# Results for films with (11-20) faces: surface energy and mean nearest-neighbour distance

For 14 films with (11-20) faces, the surface energy and mean nearest-neighbour distance were calculated with SevenNet-0, using SevenNet. The results are given in the table below.

\begin{tabular}{lrrrr}
\hline
crystal & crystal structure & film & surface energy (J/m²) & mean nearest-neighbour distance (Å) \\
\hline
Cs2IF(11-20) & R-3m & 7.2 Å & 0.109 & 3.170 \\
Al3Cu(11-20) & R-3m & 8.5 Å & 0.789 & 2.547 \\
RuMo(11-20) & WC type & 6.9 Å & 3.050 & 2.535 \\
Al2CuAg(11-20) & P-6m2 & 4.3 Å & 0.975 & 2.521 \\
Ta2SeC(11-20) & P-6m2 & 6.4 Å & 1.269 & 2.251 \\
GaCuS2(11-20) & P3m1 & 5.6 Å & 0.262 & 2.249 \\
LiAlS2(11-20) & R3m & 9.4 Å & 0.333 & 2.238 \\
TaN(11-20) & WC type & 7.3 Å & 2.021 & 2.133 \\
HfTaCN(11-20) & R3m & 6.3 Å & 2.162 & 2.103 \\
SiSnC(11-20) & P3m1 & 3.6 Å & 1.038 & 2.065 \\
ZnCdO2(11-20) & R3m & 6.7 Å & 0.604 & 1.987 \\
InCuO2(11-20) & R3m & 3.4 Å & 0.452 & 1.963 \\
AlInO3(11-20) & R3c & 10.3 Å & 1.062 & 1.921 \\
MnB2(11-20) & P6/mmm & 7.5 Å & 1.919 & 1.866 \\
\hline
\end{tabular}

Of the crystals in the table, Cs2IF(11-20) has the largest mean nearest-neighbour distance, at 3.170 Å, and MnB2(11-20) has the smallest, at 1.866 Å. In this table, the mean nearest-neighbour distance and the surface energy show no clear relation to each other. RuMo(11-20) and Al2CuAg(11-20) have nearly the same mean nearest-neighbour distance (2.535 Å and 2.521 Å), yet their values of surface energy differ clearly: 3.050 J/m² and 0.975 J/m².